## On the formation energy, c-axis product of resistivity and mean free path, density of states near the Fermi level and c-axis Drude plasma energy of crystals that contain tantalum

For 12 crystals that contain tantalum, formation energy, c-axis product of resistivity and mean free path, density of states near the Fermi level and c-axis Drude plasma energy were calculated with PBEsol in the unnamed code and are tabulated below.

<table>
<tr><th>crystal</th><th>structure</th><th>formation energy (eV/atom)</th><th>c-axis product of resistivity and mean free path (×10⁻¹⁶ Ω m²)</th><th>DOS within 0.2 eV of the Fermi level (states/eV per atom)</th><th>c-axis Drude plasma energy (eV)</th></tr>
<tr><td>Hf2TaC2N</td><td>P3m1</td><td>−1.1553</td><td>14.253</td><td>0.270</td><td>4.98</td></tr>
<tr><td>Ta2Si3Ge</td><td>P4mm</td><td>−0.4393</td><td>16.507</td><td>0.271</td><td>4.71</td></tr>
<tr><td>ZrTaC2</td><td>R-3m</td><td>−0.8605</td><td>9.643</td><td>0.283</td><td>6.34</td></tr>
<tr><td>TaMo2CN2</td><td>P3m1</td><td>−0.6413</td><td>17.220</td><td>0.324</td><td>3.31</td></tr>
<tr><td>TaMoCS</td><td>P3m1</td><td>−0.4775</td><td>12.354</td><td>0.433</td><td>4.74</td></tr>
<tr><td>Ta2WMo3</td><td>P4/mmm</td><td>−0.1561</td><td>8.195</td><td>0.473</td><td>7.05</td></tr>
<tr><td>TaVSi</td><td>P4/nmm</td><td>−0.2238</td><td>22.040</td><td>0.765</td><td>2.50</td></tr>
<tr><td>TiTaNbRu3</td><td>P4mm</td><td>−0.4206</td><td>7.772</td><td>0.793</td><td>4.46</td></tr>
<tr><td>Ta2CuRh</td><td>I4/mmm</td><td>−0.1587</td><td>7.736</td><td>0.808</td><td>6.08</td></tr>
<tr><td>TaCo2Rh</td><td>P4/mmm</td><td>−0.3690</td><td>9.298</td><td>0.829</td><td>4.76</td></tr>
<tr><td>Ta3W2</td><td>I4/mmm</td><td>−0.0875</td><td>8.471</td><td>0.853</td><td>6.43</td></tr>
<tr><td>Ta2V</td><td>I4/mmm</td><td>0.0292</td><td>6.478</td><td>1.510</td><td>6.24</td></tr>
</table>

The density of states near the Fermi level spans from 0.270 states/eV per atom for Hf2TaC2N to 1.510 states/eV per atom for Ta2V. A higher density of states near the Fermi level mostly goes with a higher formation energy. One case against the tendency is TaCo2Rh versus Ta2WMo3: density of states near the Fermi level 0.829 states/eV per atom against 0.473 states/eV per atom, but formation energy −0.3690 eV/atom against −0.1561 eV/atom, so the formation energy of TaCo2Rh is lower. Compared with Ta2Si3Ge, TaMo2CN2 too has a higher density of states near the Fermi level (0.324 states/eV per atom to 0.271 states/eV per atom) and yet a lower formation energy (−0.6413 eV/atom to −0.4393 eV/atom).